## Calculated band gap and effective hole mass of crystals of four elements

We calculated the band gap and effective hole mass of 11 crystals of four elements using r2SCAN as implemented in VASP 6.6.1. The table below collects the values. The atomic positions and cells came from an earlier relaxation with rev-vdW-DF2. The column of mean atomic masses derived from the formulas, not from the calculations.

```
crystal            band gap (eV)  hole mass (mₑ)  mean atomic mass (u)
GeBi3SbTe7 (P3m1)           0.51            0.07                   143
Sn2Pb2Te3Se (Pm)            0.56            0.22                   139
GeSb2Te3S (R3m)             0.40            0.09                   104
TlAgTeO3 (Iba2)             2.38            4.16                    81
TiSn4Se8S2 (P3m1)           0.41            0.92                    81
GeBi2Sb2S7 (P3m1)           0.68            0.36                    80
LaAgNCl (R3m)               1.95            1.24                    74
ScInAsCl (R3m)              1.52            1.22                    68
TiSn4Se2S8 (P3m1)           0.39            0.60                    62
MgGe2SnO4 (I4mm)            1.12            0.87                    44
AlB5P2N4 (P3m1)             0.90            0.46                    17
```

- Crystals with a larger band gap mostly had a larger effective hole mass as well.
- One exception was GeBi3SbTe7 compared with TiSn4Se2S8. Its band gap was larger, at 0.51 eV versus 0.39 eV, but its effective hole mass, at 0.07 mₑ, was smaller than the 0.60 mₑ of TiSn4Se2S8.
- GeBi2Sb2S7 and TiSn4Se8S2 likewise went against the trend. With 0.68 eV, GeBi2Sb2S7 had a larger band gap than TiSn4Se8S2 with 0.41 eV, while the effective hole mass of GeBi2Sb2S7, 0.36 mₑ, was smaller than that of TiSn4Se8S2, 0.92 mₑ.
- At one end of the range was TlAgTeO3, with an effective hole mass of 4.16 mₑ. At the other was GeBi3SbTe7, with 0.07 mₑ.

The calculations left open whether all of these crystals could be made. A few existed only as predictions on paper.